**The Debye temperature, longitudinal speed of sound and elastic constant C12 of crystals with the rock-salt structure**

This table brings together 17 crystals with the rock-salt structure and their Debye temperature, longitudinal speed of sound and elastic constant C12. The numbers come from CHGNet 0.3.0 calculations run in the chgnet package. The mean atomic mass is included for reference and follows from the formula alone.

| crystal | mean atomic mass (u) | elastic Debye temperature (K) | longitudinal speed of sound (km/s) | C12 (GPa) |
|---|---|---|---|---|
| LaBi | 174 | 105.89 | 2.9 | 39.7 |
| PbTe | 167 | 78.13 | 2.3 | 31.5 |
| YBi | 149 | 136.06 | 2.9 | 36.4 |
| LaSb | 130 | 91.42 | 2.5 | 24.3 |
| HgS | 116 | 95.19 | 2.8 | 58.4 |
| LaAs | 107 | 149.87 | 3.8 | 63.2 |
| HfC | 95 | 383.10 | 5.3 | 169.8 |
| LaP | 85 | 196.92 | 4.3 | 56.9 |
| LaN | 76 | 289.78 | 5.3 | 132.5 |
| InN | 64 | 291.95 | 4.2 | 81.8 |
| YP | 60 | 279.52 | 5.3 | 59.1 |
| MoC | 54 | 196.85 | 6.3 | 289.1 |
| MgSe | 52 | 201.23 | 4.3 | 28.6 |
| CrN | 33 | 437.59 | 6.0 | 111.2 |
| VN | 32 | 232.79 | 6.2 | 187.4 |
| TiN | 31 | 585.50 | 8.1 | 182.8 |
| NaH | 12 | 393.31 | 5.8 | 23.9 |

The mean atomic mass and the longitudinal speed of sound mostly pull in opposite directions here: a higher mean atomic mass usually comes with a lower longitudinal speed of sound. HfC goes against this: its mean atomic mass is higher than that of InN (95 u against 64 u), yet its longitudinal speed of sound is higher (5.3 km/s against 4.2 km/s). No crystal here goes above the longitudinal speed of sound of TiN, which is 8.1 km/s, or below that of PbTe, which is 2.3 km/s. If we split the table, the 5 crystals that contain nitrogen come to a mean longitudinal speed of sound of 6.0 km/s, against 4.0 km/s for all others.